**Crystals of space group C2/m, with calculated maximum zone-centre phonon frequency without LO shift, Young's modulus, mean nearest-neighbour distance and density**

UPET was used to calculate the maximum zone-centre phonon frequency without LO shift, Young's modulus, mean nearest-neighbour distance and density of 13 crystals of space group C2/m with PET-MAD-S 1.6+D3(BJ), and the results were entered in the table.

```
crystal,"max. phonon at Γ, no LO shift (cm⁻¹)",Young's modulus (GPa),mean nearest-neighbour distance (Å),density (g/cm³)
HfPtSe4,227,41.4,2.57,8.12
CdHgCl4,231,22.8,2.65,4.99
AgBiCl4,245,21.4,2.72,4.66
Hf3TiSe8,255,58.6,2.61,6.94
LiBiCl4,269,25.6,2.63,3.88
Ga2Se5,310,38.0,2.42,5.10
MoTeSe,319,65.4,2.59,7.23
PtSnSe2S2,322,62.2,2.48,6.47
MgZnCl4,329,35.9,2.47,2.97
Zr2Hf3S10,339,60.5,2.55,5.11
YScN2,622,323.6,2.28,5.21
Y6AlGaN8,625,226.2,2.32,5.92
Y6AlInN8,633,248.9,2.32,6.08
```

The crystals with the higher Young's modulus generally had the smaller mean nearest-neighbour distance. The tendency did not hold for MoTeSe and Ga2Se5. With a higher Young's modulus (65.4 GPa against 38.0 GPa), MoTeSe nevertheless had the larger mean nearest-neighbour distance of the two (2.59 Å against 2.42 Å).

Hf3TiSe8 and MgZnCl4 likewise did not follow the tendency: with 58.6 GPa against 35.9 GPa, Hf3TiSe8 had the higher Young's modulus, while its mean nearest-neighbour distance was larger, at 2.61 Å against 2.47 Å for MgZnCl4. The highest Young's modulus was calculated for YScN2, at 323.6 GPa, and the lowest Young's modulus for AgBiCl4, at 21.4 GPa.